Calculated net spin moment per atom, density of states near the Fermi level and work function of films that contain iron

The table below lists the net spin moment per atom, density of states near the Fermi level and work function of 12 films that contain iron, which I calculated with PBEsol in VASP 6.6.1.

| crystal | crystal structure | film | net moment per atom (μB) | DOS within 0.2 eV of the Fermi level (states/eV per atom) | work function (eV) |
|---|---|---|---|---|---|
| MnFe5(100) | C2/m | 6.8 Å | 2.1 | 1.206 | 4.3 |
| Fe4Co(110) | I4/m | 4.4 Å | 2.6 | 1.145 | 4.2 |
| FeCo2Ni3(100) | C2/m | 8.0 Å | 1.4 | 1.142 | 5.1 |
| AlFe2Co(110) | P4/mmm | 5.7 Å | 1.5 | 1.086 | 4.7 |
| FeCu(110) | P4/mmm | 3.5 Å | 1.4 | 1.079 | 4.6 |
| Fe2Co3NiPt(100) | – | 10 Å, Pt at the surface | 1.6 | 1.020 | 5.2 |
| NbFeCoSi(110) | F-43m | 6.2 Å | 0.0 | 0.865 | 4.4 |
| FeNi3B2(110) | Fmm2 | 7.2 Å | 0.4 | 0.847 | 4.7 |
| FeCo2Cu(001) | – | 8 Å, Cu at the surface | 1.5 | 0.797 | 4.9 |
| FeNiAs2(11-20) | – | 7 Å, Fe at the surface | 0.3 | 0.755 | 5.0 |
| FeCoP(001) | Pnma | 9.7 Å | 0.7 | 0.730 | 4.6 |
| FeNiB2(010) | Pmc2_1 | 7.8 Å | 0.3 | 0.632 | 5.2 |

Crystals with a larger net spin moment per atom tend to have a higher density of states near the Fermi level as well, although the trend is not without exceptions. For FeCoP(001) and NbFeCoSi(110), the trend is reversed: FeCoP(001) has the larger net spin moment per atom of the two (0.7 μB and 0.0 μB), but the density of states near the Fermi level of FeCoP(001) (0.730 states/eV per atom) is lower than that of NbFeCoSi(110) (0.865 states/eV per atom). The net spin moment per atom ranges from 0.0 μB for NbFeCoSi(110) to 2.6 μB for Fe4Co(110).